### Results for point defects in crystals that contain gallium: change in volume per atom, maximum gap near the Fermi level and distance to the site's neighbours

Each row gives the calculated change in volume per atom, maximum gap near the Fermi level and distance to the site's neighbours for one of 14 point defects in crystals that contain gallium. The calculations used PBEsol, run in the unnamed code.

```
crystal,crystal structure,defect,change in volume (%),max. gap near the Fermi level (eV),mean distance to neighbours (Å)
GaInO3,C2/m,12.5% Zn,0.56,1.456,1.93
Al5GaN6,P3m1,"O-doped, cell of 48 atoms",0.79,2.856,1.95
AlGaO3,R32,"Zn-doped, cell of 40 atoms",1.20,3.634,2.05
LaGaO3,R-3c,"Cd-doped, cell of 30 atoms",3.61,3.269,2.15
ZnAlGaO4,Imma,"Sb-doped, cell of 28 atoms",5.39,1.422,2.17
GaIn5N6,P31m,"Pb-doped, cell of 36 atoms",1.20,0.274,2.26
ScGaInN3,P3m1,8.33% O,0.72,1.509,2.26
MgScGaSnN4,Pm,"Si-doped, cell of 32 atoms",4.34,0.500,2.51
GaP,zinc blende,12.5% Bi,6.22,0.376,2.57
ZnGa2SiAs4,I-42m,"In-doped, cell of 40 atoms",1.13,0.734,2.59
GaIn2AsP2,Cc,8.33% Sn,0.85,0.353,2.60
AlGa2As3,Imm2,"Bi-doped, +0.75% biaxial strain in the (001) plane, cell of 30 atoms",1.44,0.655,2.66
Ga3In4AsP6,Cm,"Sn-doped, cell of 28 atoms",2.47,0.390,2.66
AlGa2SbP2,Imm2,"Pb-doped, −2.25% biaxial strain in the (001) plane, cell of 30 atoms",1.84,0.238,2.75
```

Zn-doped AlGaO3 shows the largest maximum gap near the Fermi level of the set, 3.634 eV, and Pb-doped AlGa2SbP2 the smallest, 0.238 eV. Crystals with a larger distance to the site's neighbours tend to have a smaller maximum gap near the Fermi level. The trend does not hold for Bi-doped AlGa2As3 against Pb-doped GaIn5N6. Although Bi-doped AlGa2As3 has a larger distance to the site's neighbours, 2.66 Å compared with 2.26 Å, its maximum gap near the Fermi level of 0.655 eV is larger than the 0.274 eV of Pb-doped GaIn5N6. Dividing the table by whether the crystals contain oxygen gives 4 crystals with a mean maximum gap near the Fermi level of 2.445 eV and a remainder with a mean of 0.788 eV.